# Computed minimum optical phonon frequency, maximum zone-centre phonon frequency without LO shift and band gap for crystals of three elements

The following table gives minimum optical phonon frequency, maximum zone-centre phonon frequency without LO shift and band gap for 7 crystals of three elements. The values were obtained from PBE+D3 calculations performed with Quantum ESPRESSO 7.5. The mean atomic mass is not a calculated result but follows directly from the chemical formula.

```
crystal,structure,min. optical phonon at Γ (cm⁻¹),"max. phonon at Γ, no LO shift (cm⁻¹)",band gap (eV),mean atomic mass (u)
BC2N,Pmm2,703.52,1226.18,1.7,12.21
B4P3N,P-43m,335.60,871.90,0.6,18.77
Ge2CO2,I-4m2,168.16,776.87,1.5,37.85
CaHBr,P4/nmm,77.86,1013.85,4.0,40.33
Al2SbAs,P3m1,54.79,352.10,0.3,62.66
Ca3BiN,Pm-3m,95.74,300.38,0.3,68.64
SrCuSb,half-Heusler,116.24,157.33,0.0,90.98
```

A higher mean atomic mass is, for the most part, accompanied by a lower minimum optical phonon frequency. The tendency does not hold for SrCuSb compared with CaHBr. Although the mean atomic mass of SrCuSb is higher, 90.98 u as opposed to 40.33 u, its minimum optical phonon frequency of 116.24 cm⁻¹ is higher than the 77.86 cm⁻¹ of CaHBr. For the 3 crystals that contain nitrogen, the minimum optical phonon frequency averages 378.29 cm⁻¹. The remaining crystals average 104.26 cm⁻¹.